Calculated density and volume per atom of 7 crystals that contain oxygen. Method PET-OMat-S, program UPET 0.3.1. The mean atomic mass is not a calculated result. It follows from the formula.

```
crystal	density (g/cm³)	volume per atom (Å³)	mean atomic mass (u)
AlRuBi2O6 (Pmm2)	8.707	12.2	64
ZrHfNb2O8 (P2/m)	7.434	10.9	49
SrMoSnO6 (P312)	4.907	15.0	44
Sr2TiSnO6 (Pmm2)	5.510	13.2	44
AlGa3O6 (Cm)	5.208	10.6	33
KAlMo2O8 (P-3m1)	3.208	16.6	32
Ca2Ti2S3O3 (Fmm2)	3.239	16.4	32
```

Crystals with a larger volume per atom mostly have a lower density. For AlRuBi2O6 the volume per atom is larger than for AlGa3O6 (12.2 Å³, 10.6 Å³), but the density is higher (8.707 g/cm³, 5.208 g/cm³). Density is mean atomic mass over volume per atom. For AlRuBi2O6 the mass is 64 u, for AlGa3O6 only 33 u, so AlRuBi2O6 is denser although each atom takes up more room. Volume per atom ranges from 10.6 Å³ for AlGa3O6 to 16.6 Å³ for KAlMo2O8.